## A table of films with (001) faces that contain oxygen and their electron affinity, ionisation energy and band gap

Here we look at 9 films with (001) faces that contain oxygen. For each one, the table gives the electron affinity, ionisation energy and band gap, calculated with PBE using CP2K 2026.2. Keep in mind that the structures were first relaxed with PBEsol, and only then were the values calculated with another method.

| crystal | crystal structure | film | electron affinity (eV) | ionisation energy (eV) | band gap (eV) |
|---|---|---|---|---|---|
| MnWO4(001) | P2/c | 7.5 Å | 4.4 | 5.273 | 0.920 |
| NbNO(001) | P2_1/c | 7.6 Å | 5.1 | 6.793 | 1.671 |
| BiVO4(001) | I4_1/a | 8.7 Å | 5.3 | 7.154 | 1.874 |
| AlGaO3(001) | C2/m | 22.2 Å | 4.8 | 6.784 | 1.956 |
| ZrHfO4(001) | P2_1 | 15.7 Å | 1.4 | 3.805 | 2.378 |
| TiO2(001) | C2/m | 6.3 Å | 4.4 | 6.912 | 2.529 |
| HfTiO4(001) | P-42_1m | 12.3 Å | 2.7 | 5.233 | 2.571 |
| LiAlO2(001) | P4_12_12 | 7.8 Å | 2.6 | 6.380 | 3.782 |
| SrHfO3(001) | Pnma | 11.5 Å | 1.9 | 5.727 | 3.813 |

The highest ionisation energy belongs to BiVO4(001) (7.154 eV), and the lowest to ZrHfO4(001) (3.805 eV). As a general tendency, the electron affinity is larger where the ionisation energy is higher.

LiAlO2(001) and MnWO4(001) go against this. With 6.380 eV, LiAlO2(001) has the higher ionisation energy (for MnWO4(001) it is 5.273 eV), but the electron affinity of LiAlO2(001), 2.6 eV, is smaller than that of MnWO4(001), 4.4 eV. Likewise, SrHfO3(001) has a higher ionisation energy than HfTiO4(001) (5.727 eV and 5.233 eV), and still its electron affinity (1.9 eV) is smaller than that of HfTiO4(001) (2.7 eV). The 3 crystals that contain hafnium have a mean ionisation energy of 4.922 eV. For the others, the mean is 6.549 eV.